This table covers 8 crystals of two elements. It gives their Debye temperature and maximum zone-centre phonon frequency without LO shift, calculated with PBE. The program was the unnamed code.

| crystal | structure | elastic Debye temperature (K) | max. phonon at Γ, no LO shift (cm⁻¹) |
|---|---|---|---|
| ZnPb | CsCl type | 72 | 80.9 |
| BaCa5 | C2/m | 175 | 140.2 |
| Pd2Si | I4/mmm | 293 | 308.6 |
| MoN | WC type | 661 | 480.9 |
| Si7Ge5 | P3m1 | 460 | 481.5 |
| MnSi2 | I4/mmm | 708 | 484.6 |
| NbN | WC type | 761 | 519.7 |
| SiO2 | P4_12_12 | 559 | 1166.3 |

As a rule, the Debye temperature is higher where the maximum zone-centre phonon frequency without LO shift is higher. The rule is not strict. An exception: SiO2 has a higher maximum zone-centre phonon frequency without LO shift than MnSi2 (1166.3 cm⁻¹ against 484.6 cm⁻¹). Its Debye temperature is lower all the same (559 K against 708 K). Of all entries, NbN has the highest Debye temperature: 761 K. At the other end is ZnPb, with 72 K.